Computed elastic constant C11, Poisson's ratio and minimum direct gap across crystals with the antifluorite structure

Here we compare elastic constant C11, Poisson's ratio and minimum direct gap for 8 crystals with the antifluorite structure. The values come from calculations with r2SCAN, run in GPAW.

| crystal | C11 (GPa) | Poisson's ratio | minimum direct gap (eV) |
|---|---|---|---|
| Mg2Si | 129 | 0.161 | 2.483 |
| Sr2Si | 71 | 0.237 | 0.543 |
| Li2Te | 49 | 0.205 | 3.784 |
| Ca2Ge | 88 | 0.215 | 0.833 |
| Ca2Si | 89 | 0.217 | 0.798 |
| Ba2Si | 51 | 0.277 | 0.183 |
| Li2S | 86 | 0.175 | 4.871 |
| Li2Se | 69 | 0.184 | 4.035 |

Crystals with a higher Poisson's ratio mostly have a smaller minimum direct gap. The trend is not strict. Li2Se goes against this. Its Poisson's ratio is higher than that of Mg2Si, 0.184 against 0.161. Yet its minimum direct gap is larger: 4.035 eV against 2.483 eV. A mean Poisson's ratio of 0.188 holds for the 3 crystals that contain lithium. The remaining crystals average 0.221.